Calculated maximum gap near the Fermi level and defect formation energy of point defects in crystals that contain antimony

This table holds the maximum gap near the Fermi level and defect formation energy for 8 point defects in crystals that contain antimony. None of it is measured: the numbers were computed with PBE, using GPAW.

```
crystal     crystal structure                                      defect  max. gap near the Fermi level (eV)  defect formation energy (eV)
AlGa2Sb2As               Imm2         Sb-on-As antisite, cell of 30 atoms                               0.201                         0.348
SbP                         –         Sb vacancy, sheet, cell of 31 atoms                               0.207                         0.808
Sb2Te2Se                   Pm           Se interstitial, cell of 31 atoms                               0.221                         0.791
AlInSbP                  Pmm2         Sb-on-Al antisite, cell of 32 atoms                               0.305                         1.598
AlGaSbAs                  R3m         Al-on-As antisite, cell of 28 atoms                               0.566                         2.703
Al4Sb3As                P-43m         As-on-Sb antisite, cell of 32 atoms                               0.770                        -0.503
BiSbTe3                     –  Bi-on-Sb antisite, sheet, cell of 20 atoms                               0.829                        -0.268
KNaSb2O6                   R3                Na vacancy, cell of 39 atoms                               2.641                         4.617
```

In this table, the defect formation energy and the maximum gap near the Fermi level show no clear relation to each other. Of all the entries, the Na vacancy in KNaSb2O6 has the largest maximum gap near the Fermi level, at 2.641 eV, and the Sb-on-As antisite in AlGa2Sb2As has the smallest, at 0.201 eV.